Calculated mean nearest-neighbour distance, electron affinity and minimum direct gap for films with (100) faces

Below are mean nearest-neighbour distance, electron affinity and minimum direct gap for 13 films with (100) faces. All values come from PBEsol calculations run in GPAW.

```
crystal	crystal structure	film	mean nearest-neighbour distance (Å)	electron affinity (eV)	minimum direct gap (eV)
GeO2(100)	P4_2/mnm	8.8 Å	1.86	6.3	2.13
Al2GaAs3(100)	Imm2	4.0 Å	2.40	3.8	1.89
SrCdSbF(100)	P4/nmm	4.4 Å	2.57	3.2	0.41
BaSeS3(100)	P2_1/m	10.9 Å	2.39	3.7	1.12
GaInSe2(100)	Pmn2_1	9.9 Å	2.48	4.6	0.95
Al2In3As5(100)	Imm2	8.4 Å	2.51	4.0	1.12
Pb2SeS(100)	Pmn2_1	6.4 Å	2.69	4.0	0.98
In2CuPS2(100)	I-4m2	4.0 Å	2.36	4.2	0.83
SnO2(100)	I4/m	16.0 Å	2.04	6.4	1.23
ZrO2(100)	P4_2/mnm	9.7 Å	2.00	3.6	3.98
HfSiO4(100)	P-42_1m	6.7 Å	1.71	4.4	3.46
LiAlBr4(100)	Cmmm	12.6 Å	2.46	5.6	0.55
SrCa2F6(100)	I4/mmm	5.9 Å	2.34	1.0	5.38
```

The table shows no clear relation between mean nearest-neighbour distance and electron affinity. SnO2(100) has the largest electron affinity in the table (6.4 eV), and SrCa2F6(100) has the smallest electron affinity (1.0 eV). The mean nearest-neighbour distance hardly separates In2CuPS2(100) (2.36 Å) from SrCa2F6(100) (2.34 Å), while the electron affinity does, with 4.2 eV against 1.0 eV.